CP2K 2026.2 calculations with PBE gave the density of states at the Fermi level and bulk modulus of the 6 crystals of two elements tabulated below.

| crystal | structure | DOS at the Fermi level (states/eV per atom) | bulk modulus (GPa) |
|---|---|---|---|
| CdTe | NiAs type | 0.241 | 45 |
| MoO3 | ReO3 type | 0.169 | 209 |
| TaMo | Cmmm | 0.711 | 226 |
| ZrN | rock salt | 0.340 | 250 |
| VC | rock salt | 0.567 | 311 |
| VN | rock salt | 0.932 | 314 |

Of these crystals, VN has the highest bulk modulus, at 314 GPa, and CdTe the lowest bulk modulus, at 45 GPa. Crystals with a higher density of states at the Fermi level mostly have a higher bulk modulus. The tendency fails for CdTe compared with MoO3: density of states at the Fermi level 0.241 states/eV per atom against 0.169 states/eV per atom, yet bulk modulus 45 GPa against 209 GPa, so its bulk modulus is lower despite its higher density of states at the Fermi level.